Each row of the table belongs to one of 9 point defects in crystals that contain oxygen and gives maximum atomic spin moment and maximum gap near the Fermi level, calculated with PBEsol in Quantum ESPRESSO.

```
crystal,crystal structure,defect,max. spin moment of an atom (μB),max. gap near the Fermi level (eV)
YTaO4,P2_1,6.25% F,0.108,3.3
TiSiO4,F-43m,25% Ta,0.190,4.1
NaNO3,R-3c,25% Si,0.219,2.5
PbTiO3,P4mm,"4.17% P, +2% biaxial strain in the (001) plane",0.261,0.6
BeO,wurtzite,"Be vacancy, cell of 35 atoms",0.289,7.0
GeO2,P4_2/mnm,"P-doped, −2% biaxial strain in the (001) plane, cell of 24 atoms",0.307,0.3
SrTiO3,R3m,"Ti vacancy, cell of 34 atoms",0.396,2.4
SiO2,C2/c,4.17% N,0.514,4.0
Si2GeO6,C2,16.7% N,0.540,3.1
```

Here, knowing the maximum atomic spin moment of a crystal says little about its maximum gap near the Fermi level. Looking at the maximum atomic spin moment alone, the range runs from 0.108 μB for YTaO4 with 6.25% F to 0.540 μB for Si2GeO6 with 16.7% N.